The mean nearest-neighbour distance and formation energy given here for 13 crystals of space group Pm are computed values. They come from r2SCAN calculations carried out with the unnamed plane-wave code.

| crystal | mean nearest-neighbour distance (Å) | formation energy (eV/atom) |
|---|---|---|
| TaNbW2O8 | 1.98 | −2.373 |
| TaNbBi2O10 | 1.95 | −1.786 |
| Nb3CoNi4Si4 | 2.36 | −0.606 |
| TiNi6Ir2Si3 | 2.35 | −0.532 |
| HfTiNb3Ru5 | 2.65 | −0.493 |
| Ga7BP8 | 2.24 | −0.452 |
| PtPb3Te2Se2 | 2.76 | −0.418 |
| ZrHfW2Si4 | 2.56 | −0.380 |
| Zr2HfNbW4Si8 | 2.55 | −0.359 |
| Co3PdSi2Ge2 | 2.31 | −0.276 |
| Cr2Pd3Pt5 | 2.74 | −0.186 |
| AlGa | 2.83 | 0.086 |
| Al4Ga3In | 2.81 | 0.137 |

There is a tendency for mean nearest-neighbour distance and formation energy to move in the same direction. Crystals with a larger mean nearest-neighbour distance mostly show a higher formation energy. The trend does not hold for HfTiNb3Ru5 and Co3PdSi2Ge2. HfTiNb3Ru5 has a larger mean nearest-neighbour distance than Co3PdSi2Ge2 (2.65 Å and 2.31 Å). Its formation energy of −0.493 eV/atom is still lower than the −0.276 eV/atom of Co3PdSi2Ge2.